## Computed density of states near the Fermi level, change in volume per atom and distance to the site's neighbours across a set of point defects in crystals that contain tungsten

Using CP2K, the density of states near the Fermi level, change in volume per atom and distance to the site's neighbours of the 10 point defects in crystals that contain tungsten collected in this table were computed with optB88-vdW.

| crystal | crystal structure | defect | DOS within 0.4 eV of the Fermi level (states/eV per atom) | change in volume (%) | mean distance to neighbours (Å) |
|---|---|---|---|---|---|
| VCrWN3 | P3m1 | 8.33% C | 0.63 | 0.1 | 2.1116 |
| TaWMo2Si8 | Pmmm | 12.5% In | 0.32 | 6.1 | 2.8217 |
| TaWTe2Se2 | P3m1 | 12.5% N, +2% biaxial strain in the (0001) plane | 0.45 | −0.4 | 2.0099 |
| TaWS4 | P-6m2 | Nb-doped, cell of 24 atoms | 0.45 | 1.2 | 2.4851 |
| TiRu5W4 | P4/mmm | 12.5% Ta | 0.92 | 0.6 | 2.8187 |
| NbWTe2S2 | P-6m2 | In-doped, cell of 24 atoms | 0.70 | 4.1 | 2.6745 |
| HfWTe3S | P3m1 | In-doped, cell of 24 atoms | 0.33 | 1.0 | 2.7416 |
| TaVWN3 | P-6 | 25% Nb | 0.57 | 0.2 | 2.1621 |
| ReWMo2S8 | Pmm2 | 6.25% P | 0.30 | −1.2 | 2.4505 |
| W2Te3S | Pm | 25% Sb | 0.46 | 3.5 | 2.7268 |

With 6.1 %, TaWMo2Si8 with 12.5% In shows the largest change in volume per atom in the table, while the smallest change in volume per atom, −1.2 %, belongs to ReWMo2S8 with 6.25% P. Crystals with a larger distance to the site's neighbours tend to have a larger change in volume per atom as well. Compared with In-doped NbWTe2S2, TiRu5W4 with 12.5% Ta has a larger distance to the site's neighbours (2.8187 Å vs. 2.6745 Å) and still a smaller change in volume per atom (0.6 % vs. 4.1 %), contrary to the trend. A similar distance to the site's neighbours does not guarantee a similar change in volume per atom: TaWMo2Si8 with 12.5% In and TiRu5W4 with 12.5% Ta have 2.8217 Å and 2.8187 Å, respectively, but 6.1 % and 0.6 %.